Here we present defect formation energy and gap between filled and empty levels for 10 point defects in crystals that contain cadmium, all calculated with PBEsol in GPAW.

| crystal | crystal structure | defect | defect formation energy (eV) | gap between filled and empty levels (eV) |
|---|---|---|---|---|
| ZnCdW2O8 | P2 | O vacancy (site 4 of 4), cell of 23 atoms | 4.591 | 1.65 |
| CdSe | wurtzite | Cd vacancy, cell of 35 atoms | 3.350 | 0.00 |
| Cd2SeS | P3m1 | S vacancy (site 1 of 2), cell of 31 atoms | 3.049 | 1.08 |
| Cd2TeSe | P-4m2 | Cd vacancy, cell of 31 atoms | 2.608 | 0.00 |
| CdHgTeS | P3m1 | Cd vacancy, +0.8% biaxial strain in the (0001) plane, cell of 35 atoms | 2.256 | 0.00 |
| Mg4ZnCdAs4 | P1 | As vacancy (next to 1 Cd, 4 Mg and 2 Zn), cell of 29 atoms | 2.188 | 0.00 |
| Cd2HgS3 | I-4m2 | Hg interstitial, +1% biaxial strain in the (001) plane, cell of 31 atoms | 2.092 | 0.53 |
| CdHgTeSe | Pmm2 | Te-on-Hg antisite, cell of 32 atoms | 1.946 | 0.00 |
| CdO | Imm2 | Cu interstitial, −1% biaxial strain in the (110) plane, cell of 33 atoms | 1.037 | 0.00 |
| Cd6Se5S | P3m1 | S-on-Se antisite (site 3 of 5), cell of 36 atoms | −0.122 | 0.54 |

We find no clear connection between the gap between filled and empty levels and the defect formation energy in this set. The Hg interstitial in Cd2HgS3 and the S-on-Se antisite in Cd6Se5S have nearly the same gap between filled and empty levels (0.53 eV and 0.54 eV) but clearly different defect formation energies (2.092 eV and −0.122 eV). At the two ends of the defect formation energy range sit the O vacancy in ZnCdW2O8, with 4.591 eV, and the S-on-Se antisite in Cd6Se5S, with −0.122 eV.

The defects carry no charge, and their energies are taken relative to the pure elements as the source and sink of atoms.